Elastic constant C44 and refractive index of crystals that contain sodium

The table lists the calculated elastic constant C44 and refractive index of 8 crystals that contain sodium, obtained with PBEsol in VASP 6.6.1.

| crystal | structure | C44 (GPa) | long-wavelength refractive index |
|---|---|---|---|
| NaBO2 | I-42d | 113.7 | 1.676 |
| NaInF4 | R-3m | 30.9 | 1.534 |
| NaF | rock salt | 27.1 | 1.372 |
| NaH | rock salt | 22.4 | 1.801 |
| Na2PtH6 | Fm-3m | 18.2 | 1.850 |
| K3NaS2O8 | P-3m1 | 18.0 | 1.540 |
| Na3CaLaSe4 | P-43m | 6.5 | 2.088 |
| Na3AsS4 | I-43m | 4.3 | 2.195 |

Among these crystals the elastic constant C44 is highest for NaBO2 (113.7 GPa) and lowest for Na3AsS4 (4.3 GPa). The refractive index broadly runs against the elastic constant C44: crystals whose elastic constant C44 is higher mostly have a lower refractive index. Although the elastic constant C44 of NaBO2 is higher than that of NaF (113.7 GPa against 27.1 GPa), its refractive index is higher (1.676 against 1.372). NaH and K3NaS2O8 also depart from the tendency: NaH has the higher elastic constant C44 (22.4 GPa against 18.0 GPa), yet its refractive index is higher (1.801 against 1.540).